Each row holds one of 6 crystals of space group P6_3/mmc that contain oxygen, together with its volume per atom, density and band gap. The values come from r2SCAN calculations run in the unnamed plane-wave code.

```
crystal	volume per atom (Å³)	density (g/cm³)	band gap (eV)
NiO2	11.4	4.40	1.6
ZnO	11.3	5.97	1.5
PbO	20.7	8.94	1.6
CaO	16.4	2.85	3.6
Zr3O	17.9	6.73	0.0
MgO	11.0	3.04	4.1
```

Crystals with a larger band gap mostly have a lower density, though not every pair follows this. One exception is PbO: its band gap is larger than that of ZnO (1.6 eV against 1.5 eV), yet its density is higher, at 8.94 g/cm³ against 5.97 g/cm³. The largest band gap in the table belongs to MgO, at 4.1 eV, and the smallest to Zr3O, at 0.0 eV.